Formation energy, transverse speed of sound, density and maximum zone-centre phonon frequency without LO shift of crystals of two elements from calculation

The table lists the formation energy, transverse speed of sound, density and maximum zone-centre phonon frequency without LO shift of 15 crystals of two elements, calculated with r2SCAN in VASP.

<table>
<tr><th>crystal</th><th>formation energy (eV/atom)</th><th>transverse speed of sound (km/s)</th><th>density (g/cm³)</th><th>max. phonon at Γ, no LO shift (cm⁻¹)</th></tr>
<tr><td>TaHg3 (Cu3Au type)</td><td>0.44</td><td>1.618</td><td>16.3</td><td>129.68</td></tr>
<tr><td>WN (WC type)</td><td>-0.16</td><td>3.406</td><td>16.2</td><td>480.55</td></tr>
<tr><td>RhPb (P6/mmm)</td><td>-0.14</td><td>2.132</td><td>12.2</td><td>218.02</td></tr>
<tr><td>HfSi (Cmcm)</td><td>-0.85</td><td>3.136</td><td>10.2</td><td>417.63</td></tr>
<tr><td>NiGe (CsCl type)</td><td>0.02</td><td>1.073</td><td>8.6</td><td>139.56</td></tr>
<tr><td>YNi2 (cubic Laves)</td><td>-0.39</td><td>2.550</td><td>7.6</td><td>251.70</td></tr>
<tr><td>WO3 (P4/nmm)</td><td>-2.26</td><td>3.783</td><td>6.9</td><td>1055.89</td></tr>
<tr><td>GaSb (wurtzite)</td><td>-0.22</td><td>2.457</td><td>5.5</td><td>225.06</td></tr>
<tr><td>BaTe (rock salt)</td><td>-2.12</td><td>1.912</td><td>4.9</td><td>93.89</td></tr>
<tr><td>TiC (rock salt)</td><td>-1.05</td><td>6.265</td><td>4.9</td><td>509.78</td></tr>
<tr><td>MnSi2 (P4/mmm)</td><td>0.08</td><td>4.789</td><td>4.7</td><td>473.40</td></tr>
<tr><td>TiSi (Cmcm)</td><td>-0.79</td><td>4.769</td><td>4.3</td><td>460.58</td></tr>
<tr><td>Al3Cu (P4/mmm)</td><td>-0.10</td><td>3.852</td><td>4.1</td><td>303.65</td></tr>
<tr><td>VAl3 (I4/mmm)</td><td>-0.35</td><td>5.414</td><td>3.8</td><td>401.47</td></tr>
<tr><td>AlP (rock salt)</td><td>-0.38</td><td>4.306</td><td>3.0</td><td>223.71</td></tr>
</table>

The highest transverse speed of sound belongs to TiC (6.265 km/s). The lowest belongs to NiGe (1.073 km/s). Crystals with a higher maximum zone-centre phonon frequency without LO shift mostly have a higher transverse speed of sound as well. The tendency fails for WO3 and VAl3. Although WO3 has the higher maximum zone-centre phonon frequency without LO shift, 1055.89 cm⁻¹ against 401.47 cm⁻¹, its transverse speed of sound of 3.783 km/s is lower than the 5.414 km/s of VAl3. HfSi is also an exception: its maximum zone-centre phonon frequency without LO shift is higher than that of AlP (417.63 cm⁻¹ against 223.71 cm⁻¹), yet its transverse speed of sound is lower (3.136 km/s against 4.306 km/s). Crystals that contain aluminium, 3 in this table, reach a mean transverse speed of sound of 4.524 km/s. The remaining crystals have a mean of 3.157 km/s.